Minimum direct gap and electron affinity across sheets that contain selenium

For 10 sheets that contain selenium, the minimum direct gap and electron affinity were computed at the rev-vdW-DF2 level with VASP 6.6.1. The table gives the results. The crystal structures had been relaxed with PBE+D3(BJ) before these calculations.

| crystal | form | minimum direct gap (eV) | electron affinity (eV) |
|---|---|---|---|
| Zr2HfSe6 | 2 layers | 1.1 | 5.4 |
| GaSe | single layer | 2.1 | 4.1 |
| ZrHf2Se6 | single layer | 0.5 | 5.2 |
| HfSe2 | 5 layers | 1.3 | 5.3 |
| ZrHf3Se7S | 2 layers | 0.4 | 5.3 |
| Bi2Te2Se | single layer | 1.2 | 4.7 |
| MoSe2 | 2 layers | 1.5 | 4.2 |
| WMoSe4 | 3 layers | 1.2 | 4.2 |
| GeAsSe | 2 layers | 1.7 | 4.2 |
| InSe | single layer | 1.6 | 4.6 |

The minimum direct gap and the electron affinity tend to move in opposite directions. Where the minimum direct gap is larger, the electron affinity is mostly smaller. Compare InSe and WMoSe4: the minimum direct gap is 1.6 eV for InSe and 1.2 eV for WMoSe4, while the electron affinity is 4.6 eV and 4.2 eV. Against the tendency, the electron affinity of InSe is larger. The mean minimum direct gap is 0.7 eV for the 3 crystals that contain zirconium and 1.5 eV for the remaining ones. GaSe reaches the largest minimum direct gap in the table (2.1 eV), while ZrHf3Se7S has the smallest (0.4 eV).